We calculate the density and volume per atom of 18 crystals that contain chromium with PBEsol in VASP 6.6.1 and collect the values in the table below. Unlike the other columns, the mean atomic mass follows directly from the formula.

| crystal | mean atomic mass (u) | density (g/cm³) | volume per atom (Å³) |
|---|---|---|---|
| CrO2 (P4_2/mnm) | 28 | 5.0 | 9.30 |
| Cr2CuS4 (C2/m) | 42 | 4.9 | 14.38 |
| Ta7CrN8 (P-3m1) | 89 | 14.4 | 10.33 |
| Cr2Mo2CN3 (P3m1) | 44 | 8.1 | 9.01 |
| CrIrO4 (Cmmm) | 51 | 8.5 | 10.01 |
| NbCrMo2N4 (P2/m) | 49 | 8.5 | 9.56 |
| CrFeN2 (P-4m2) | 34 | 5.9 | 9.53 |
| Cr2BiSb3 (Pm) | 113 | 8.5 | 22.03 |
| Zr4NbCrN6 (P-3m1) | 49 | 7.5 | 10.97 |
| Ta3CrMo2N6 (P3m1) | 73 | 12.1 | 9.92 |
| CrMoO6 (Pmm2) | 30 | 3.7 | 13.75 |
| CrMo2SiN4 (P-3m1) | 41 | 7.7 | 8.87 |
| CrMoO6 (Amm2) | 30 | 3.7 | 13.71 |
| CrSbO4 (Cmcm) | 40 | 5.5 | 12.02 |
| SrCaCr2O5 (Pmmm) | 35 | 4.9 | 11.82 |
| VCr7N8 (P3m1) | 33 | 6.9 | 7.93 |
| ZnCr2O4 (I4_1/amd) | 33 | 5.5 | 10.12 |
| TaCrP8 (C2) | 48 | 5.1 | 15.75 |

Crystals with a higher density mostly have a higher mean atomic mass as well. VCr7N8 and Cr2CuS4 go against this tendency: VCr7N8 has the higher density (6.9 g/cm³ against 4.9 g/cm³), yet its mean atomic mass is lower (33 u against 42 u). The volume per atom explains the result. For Cr2CuS4 it is 14.38 Å³, for VCr7N8 only 7.93 Å³. This difference more than makes up for the heavier atoms of Cr2CuS4, so Cr2CuS4 has the lower density. The 3 crystals that contain tantalum have a mean density of 10.5 g/cm³, the others one of 6.3 g/cm³.